**Work function, density of states near the Fermi level, surface energy and mean nearest-neighbour distance of films that contain nickel**

For 11 films that contain nickel, the work function, density of states near the Fermi level, surface energy and mean nearest-neighbour distance were calculated with LDA, using CP2K 2026.2. The results are given in the following table.

| crystal | crystal structure | film | work function (eV) | DOS within 0.2 eV of the Fermi level (states/eV per atom) | surface energy (J/m²) | mean nearest-neighbour distance (Å) |
|---|---|---|---|---|---|---|
| TlNi2S2(101) | I4/mmm | 3.6 Å | 4.74 | 0.63 | 0.64 | 2.29 |
| In2Ni3Bi2(001) | C2/m | 10.2 Å | 4.48 | 0.60 | 0.96 | 2.53 |
| NiGe(11-20) | R-3m | 8.4 Å | 4.59 | 0.57 | 1.02 | 2.35 |
| NiS(11-20) | R3m | 14.1 Å | 5.23 | 0.41 | 1.04 | 2.17 |
| NiSb2(010) | Pnnm | 15.9 Å | 4.63 | 0.48 | 1.06 | 2.48 |
| NiSi(110) | Pmmn | 11.0 Å | 4.89 | 0.21 | 1.24 | 2.28 |
| Al4Ni3(001) | C2/m | 13.6 Å | 4.45 | 0.51 | 1.79 | 2.35 |
| LaNi2Si(11-20) | R-3m | 4.0 Å | 3.99 | 1.03 | 1.82 | 2.41 |
| Ni2SiGe(010) | P2_1/m | 10.1 Å | 4.79 | 0.37 | 2.09 | 2.24 |
| Ni3Ge(111) | Cu3Au type | 10.2 Å | 5.06 | 1.09 | 2.17 | 2.44 |
| CoNiMo2(110) | Pmmm | 6.5 Å | 5.38 | 1.26 | 3.07 | 2.52 |

In general, the mean nearest-neighbour distance is larger where the density of states near the Fermi level is higher. Against the tendency, TlNi2S2(101) shows a higher density of states near the Fermi level than NiSb2(010) (0.63 states/eV per atom against 0.48 states/eV per atom) together with a smaller mean nearest-neighbour distance (2.29 Å against 2.48 Å). The largest mean nearest-neighbour distance in the table is that of In2Ni3Bi2(001), at 2.53 Å, and the smallest is that of NiS(11-20), at 2.17 Å.